For a first look at films with (11-20) faces, the table shows the minimum direct gap, electron affinity and ionisation energy of 7 of them, as calculated with PBE in GPAW with local orbitals. The crystal structures themselves come from an earlier relaxation with PBEsol, a separate method.

\begin{tabular}{lrrrrr}
\hline
crystal & crystal structure & film & minimum direct gap (eV) & electron affinity (eV) & ionisation energy (eV) \\
\hline
NaBiSe2(11-20) & R3m & 7.4 Å & 1.487 & 3.6 & 5.08 \\
Ga2SbAs(11-20) & R3m & 4.2 Å & 1.621 & 3.5 & 4.84 \\
ZnCdSe2(11-20) & P3m1 & 6.2 Å & 2.022 & 3.8 & 5.83 \\
GaAlN2(11-20) & P3m1 & 7.9 Å & 2.178 & 3.5 & 5.71 \\
LiAgCl2(11-20) & R-3m & 7.4 Å & 2.583 & 3.2 & 5.74 \\
Si(11-20) & P6\_3/mmc & 3.8 Å, H-capped & 3.455 & 2.3 & 5.59 \\
ZnBeS2(11-20) & R3m & 7.2 Å & 3.459 & 2.9 & 6.33 \\
\hline
\end{tabular}

The minimum direct gap runs from 1.487 eV for NaBiSe2(11-20) up to 3.459 eV for ZnBeS2(11-20). There is a tendency here: a larger electron affinity usually goes along with a smaller minimum direct gap. Here is one case that does not fit: the electron affinity is 3.8 eV for ZnCdSe2(11-20) and 3.6 eV for NaBiSe2(11-20), while the minimum direct gap is 2.022 eV for ZnCdSe2(11-20) and 1.487 eV for NaBiSe2(11-20), so ZnCdSe2(11-20) has the larger minimum direct gap of the two.